Band gap, formation energy and Debye temperature of crystals of space group Pm-3m: calculated values

Please find below the band gap, formation energy and Debye temperature of 9 crystals of space group Pm-3m, which I calculated with PBEsol in VASP. The mean atomic mass in the table is not a result of the calculations. It follows directly from the formula.

| crystal | mean atomic mass (u) | band gap (eV) | formation energy (eV/atom) | elastic Debye temperature (K) |
|---|---|---|---|---|
| K4HI3 | 67.3 | 3.0 | −1.20 | 148.03 |
| Mg3PCl3 | 30.0 | 2.3 | −1.43 | 471.41 |
| BaCa3S4 | 48.2 | 1.9 | −2.09 | 373.31 |
| Ba4SeO3 | 84.5 | 1.8 | −2.20 | 271.56 |
| Sr3SbN | 79.7 | 0.1 | −1.00 | 317.67 |
| Pt4Se3S | 131.2 | 0.0 | −0.02 | 213.74 |
| Ti4CN3 | 30.7 | 0.0 | −1.72 | 992.77 |
| HfV3C4 | 47.4 | 0.0 | −0.51 | 772.34 |
| ZnSn3Te4 | 116.5 | 0.0 | −0.22 | 218.99 |

Crystals with a higher mean atomic mass tend, on the whole, to have a lower Debye temperature. For Ba4SeO3 and K4HI3 the tendency is reversed. The mean atomic mass is 84.5 u for Ba4SeO3 and 67.3 u for K4HI3, while the Debye temperature is 271.56 K and 148.03 K, so that the Debye temperature of Ba4SeO3 is higher despite its higher mean atomic mass. For BaCa3S4 and HfV3C4, the mean atomic mass hardly differs (48.2 u against 47.4 u), while the Debye temperature differs clearly (373.31 K against 772.34 K). The highest Debye temperature belongs to Ti4CN3 (992.77 K), and the lowest Debye temperature to K4HI3 (148.03 K).